What the table holds is the surface energy and electron affinity of 15 films with (11-20) faces, and every value comes from an r2SCAN+D3(BJ)-ATM calculation run in the unnamed plane-wave code.

| crystal | crystal structure | film | surface energy (J/m²) | electron affinity (eV) |
|---|---|---|---|---|
| MgZnO2(11-20) | R-3m | 6.0 Å | 2.204 | 3.65 |
| Y2O3(11-20) | P-3m1 | 11.0 Å | 1.774 | 1.17 |
| MgSnO3(11-20) | R-3 | 5.3 Å | 1.694 | 4.47 |
| CuScO2(11-20) | R-3m | 4.8 Å | 1.457 | 1.75 |
| MgZn2O3(11-20) | P3m1 | 4.9 Å | 1.434 | 3.41 |
| AlGaCu2O4(11-20) | P-3m1 | 5.9 Å | 1.397 | 3.47 |
| Ca2NCl(11-20) | R-3m | 10.9 Å | 1.207 | 1.37 |
| Si2GeSnC2(11-20) | P3m1 | 7.1 Å | 1.176 | 4.23 |
| AlGaInP3(11-20) | P3m1 | 7.9 Å | 0.926 | 4.02 |
| ZnAlPS(11-20) | R3m | 9.6 Å | 0.915 | 3.93 |
| Ga2SbP(11-20) | R3m | 6.2 Å | 0.732 | 4.80 |
| GaIn4P5(11-20) | R3m | 4.1 Å | 0.675 | 3.56 |
| In4AsP3(11-20) | P3m1 | 4.2 Å | 0.617 | 3.50 |
| CsCd4P3(11-20) | R-3m | 8.7 Å | 0.547 | 3.34 |
| In4CdSb4S(11-20) | R3m | 4.5 Å | 0.415 | 3.63 |

Nothing in the table has a surface energy above that of MgZnO2(11-20), 2.204 J/m², or below that of In4CdSb4S(11-20), 0.415 J/m². Here the surface energy doesn't say much about the electron affinity, and the two don't line up in any clear way. Look at CuScO2(11-20) and MgZn2O3(11-20). Their surface energy is nearly the same (1.457 J/m², 1.434 J/m²), but the electron affinity is not: 1.75 eV for CuScO2(11-20), 3.41 eV for MgZn2O3(11-20). If we take just the 6 crystals that contain oxygen, their surface energy averages 1.660 J/m², against 0.801 J/m² for the other crystals.